Computed defect formation energy, outward shift of the neighbours and maximum shift of a host atom of point defects in crystals that contain phosphorus

MACE-MPA-0 calculations with MACE were performed for 12 point defects in crystals that contain phosphorus, and the resulting defect formation energy, outward shift of the neighbours and maximum shift of a host atom are given in the table.

```
crystal	crystal structure	defect	defect formation energy (eV)	mean outward shift of neighbours (Å)	max. shift of a host atom (Å)
GaInBP3	P3m1	Ga-on-P antisite (next to 3 B), cell of 24 atoms	-0.115	0.153	0.155
In4SbP3	P3m1	Sb-on-In antisite (site 3 of 4), cell of 32 atoms	1.262	0.066	0.080
Al3As2P	Imm2	Al vacancy (next to 3 As and 1 P), cell of 29 atoms	3.623	-0.289	0.470
AlBP2	R3m	Al vacancy, cell of 27 atoms	1.175	-0.339	0.500
RuP2	Pnnm	Ru vacancy, cell of 23 atoms	3.810	-0.109	0.234
Al2In2PN3	Pm	In vacancy (next to 2 N and 2 P), −2.4% biaxial strain in the (001) plane, cell of 31 atoms	-0.494	-0.268	0.636
CaLiP	P-62m	P vacancy (next to 3 Ca and 6 Li), cell of 26 atoms	3.762	0.095	0.183
Ta2AsP	P-6m2	P vacancy, cell of 35 atoms	3.720	-0.004	0.030
Al2AsP	P3m1	As vacancy, +1.2% biaxial strain in the (0001) plane, cell of 35 atoms	3.471	-0.246	0.277
B2AsP	P-4m2	As-on-B antisite, cell of 32 atoms	2.639	0.274	0.292
Al4AsP3	R3m	As vacancy, cell of 31 atoms	3.223	-0.334	0.336
GaIn4P5	R3m	In vacancy (site 4 of 4), cell of 29 atoms	2.927	-0.198	0.230
```

A larger maximum shift of a host atom is generally accompanied by a smaller outward shift of the neighbours, although the trend is not strict. An exception is provided by the As-on-B antisite in B2AsP and the P vacancy in Ta2AsP: the As-on-B antisite in B2AsP has the larger maximum shift of a host atom (0.292 Å against 0.030 Å), yet its outward shift of the neighbours is larger (0.274 Å against -0.004 Å). A further exception was found for the In vacancy in Al2In2PN3 and the As vacancy in Al4AsP3. The larger maximum shift of a host atom was obtained for the In vacancy in Al2In2PN3 (0.636 Å against 0.336 Å), yet its outward shift of the neighbours (-0.268 Å) is larger than that of the As vacancy in Al4AsP3 (-0.334 Å). The largest maximum shift of a host atom is found for the In vacancy in Al2In2PN3 (0.636 Å), the smallest for the P vacancy in Ta2AsP (0.030 Å). Averaged over the 5 crystals that contain aluminium, the maximum shift of a host atom amounts to 0.444 Å. The average over the rest of the table is 0.172 Å.

Neutral defects are considered, with energies referenced to the pure elements as the source and sink of atoms.